### Results for crystals of space group C2/c: minimum direct gap, density and mean nearest-neighbour distance

The table below lists the minimum direct gap, density and mean nearest-neighbour distance of 9 crystals of space group C2/c, calculated with r2SCAN in VASP. The mean atomic mass follows from the formula of each crystal, so it is not a calculated result.

```
crystal    minimum direct gap (eV)  density (g/cm³)  mean atomic mass (u)  mean nearest-neighbour distance (Å)
NaSbS2                       1.175            3.597                 52.22                                 2.57
LaNbSe4                      0.414            5.640                 91.28                                 2.60
SrTe2C2N2                    2.700            3.885                 56.41                                 1.63
Mg3Al2N4                     3.486            3.143                 20.32                                 1.97
ScTaO4                       4.370            7.245                 48.32                                 1.94
Al2Si2O7                     6.076            3.190                 20.19                                 1.64
TiSi2O6                      3.892            3.164                 22.23                                 1.64
Al2SiO5                      6.913            3.994                 20.26                                 1.78
CaSi2O5                      6.015            3.631                 22.03                                 1.73
```

On the whole, the minimum direct gap falls as the mean atomic mass rises: where the mean atomic mass is higher, the minimum direct gap is mostly smaller. ScTaO4 and Mg3Al2N4 go against this tendency. The mean atomic mass is 48.32 u for ScTaO4 and 20.32 u for Mg3Al2N4, so it is higher for ScTaO4, but the minimum direct gap of ScTaO4 is larger: 4.370 eV compared with 3.486 eV.